Elastic constant C44, elastic constant C13, elastic constant C12 and mean nearest-neighbour distance, calculated with MACE-MPA-0 in MACE 0.3.16, for 12 crystals of two elements. Values are below.

| crystal | structure | C44 (GPa) | C13 (GPa) | C12 (GPa) | mean nearest-neighbour distance (Å) |
|---|---|---|---|---|---|
| RhRu3 | P-6m2 | 161.17 | 187.9 | 206 | 2.66 |
| PtRu7 | P-6m2 | 149.00 | 183.7 | 203 | 2.65 |
| TiS | I4_1md | 78.16 | 105.3 | 138 | 2.48 |
| Ta3Cu4 | I4/mmm | 76.93 | 137.2 | 128 | 2.63 |
| PtRh2 | R32 | 56.28 | 144.8 | 194 | 2.72 |
| Ta5Mo3 | P4/mmm | 50.37 | 168.7 | 167 | 2.78 |
| CoAg | WC type | 34.65 | 67.6 | 145 | 2.72 |
| ThCu2 | P6/mmm | 31.30 | 78.6 | 85 | 2.72 |
| TiCu2 | P6/mmm | 28.73 | 93.1 | 111 | 2.50 |
| CoAg3 | R-3m | 23.22 | 56.6 | 89 | 2.78 |
| TiCu | WC type | 23.05 | 86.1 | 154 | 2.70 |
| CdS | wurtzite | 12.79 | 35.4 | 45 | 2.57 |

No clear link between mean nearest-neighbour distance and elastic constant C44 in this table.